Crystals with the rock-salt structure and their lattice parameter a and maximum zone-centre phonon frequency without LO shift

In this section we compare 10 crystals with the rock-salt structure. With PET-OMAD-S in UPET 0.3.1, we calculate their lattice parameter a and maximum zone-centre phonon frequency without LO shift, which the table lists.

| crystal | a (Å) | max. phonon at Γ, no LO shift (cm⁻¹) |
|---|---|---|
| BaTe | 6.945 | 95.68 |
| RbBr | 6.845 | 83.94 |
| LaBi | 6.592 | 94.05 |
| BaSe | 6.561 | 106.21 |
| BaS | 6.345 | 143.01 |
| InSe | 5.810 | 100.22 |
| BaO | 5.510 | 85.33 |
| KF | 5.309 | 174.67 |
| GaN | 4.222 | 262.79 |
| VO | 4.123 | 249.79 |

As a rule, the table shows a lower maximum zone-centre phonon frequency without LO shift for crystals whose lattice parameter a is larger. BaSe does not follow this trend. Its lattice parameter a is larger than that of BaO (6.561 Å against 5.510 Å), but its maximum zone-centre phonon frequency without LO shift is higher (106.21 cm⁻¹ against 85.33 cm⁻¹).